Data for crystals that contain ruthenium: density, volume per atom and net spin moment per atom

The table below lists the density, volume per atom and net spin moment per atom of 12 crystals that contain ruthenium, as I calculated them with PBE in SIESTA 5.4.2.

| crystal | structure | density (g/cm³) | volume per atom (Å³) | net moment per atom (μB) |
|---|---|---|---|---|
| Co2NiRu | Cmmm | 9.797 | 11.8 | 1.01 |
| LiRuF6 | R-3 | 3.532 | 13.0 | 0.37 |
| BaRu2PbO6 | P4/nbm | 8.191 | 13.0 | 0.34 |
| Ca3Ru2O7 | I4/mmm | 4.769 | 12.6 | 0.32 |
| NiPtRhRu | Pmmm | 13.848 | 13.7 | 0.30 |
| NaRuO2 | R-3m | 5.805 | 11.2 | 0.25 |
| TaMnAlRu | F-43m | 10.621 | 14.2 | 0.24 |
| Na4RuO4 | I4/m | 3.428 | 13.8 | 0.22 |
| Sr2RuSnO6 | P4/mcc | 6.150 | 13.3 | 0.21 |
| Sr2RuSnO6 | I4/m | 6.131 | 13.3 | 0.20 |
| TaRuO4 | Cmmm | 8.357 | 11.5 | 0.15 |
| TaRu3N4 | P-3m1 | 10.261 | 10.9 | 0.00 |

No crystal here has a net spin moment per atom above that of Co2NiRu (1.01 μB) or below that of TaRu3N4 (0.00 μB). In these data the net spin moment per atom shows no clear dependence on the density.